The table lists density and volume per atom for 11 crystals of three elements. I calculated every value with optB88-vdW, running Quantum ESPRESSO 7.5.

| crystal | structure | density (g/cm³) | volume per atom (Å³) |
|---|---|---|---|
| AlInC | half-Heusler | 5.038 | 16.9 |
| Cd2SeS | P3m1 | 5.044 | 27.6 |
| Hg2SeS | P3m1 | 7.418 | 28.7 |
| In3As2P | I-4m2 | 5.126 | 28.4 |
| RbIO3 | R3m | 4.694 | 18.4 |
| Li2AlPd | F-43m | 4.329 | 14.1 |
| AlIn2P3 | I-4m2 | 3.978 | 24.3 |
| RbClO3 | R3m | 3.287 | 17.1 |
| ZnNiCu2 | P4/mmm | 8.821 | 11.8 |
| LiInTe2 | R3m | 4.721 | 33.1 |
| HfTiGe2 | Pmma | 8.820 | 17.5 |

For these crystals, the volume per atom does not follow the density in any obvious way. The relation behind all this is simple: density equals mean atomic mass divided by volume per atom, and with u and Å³ the result times 1.6605 is in g/cm³. Looking at volume per atom, LiInTe2 comes out highest at 33.1 Å³ and ZnNiCu2 lowest at 11.8 Å³.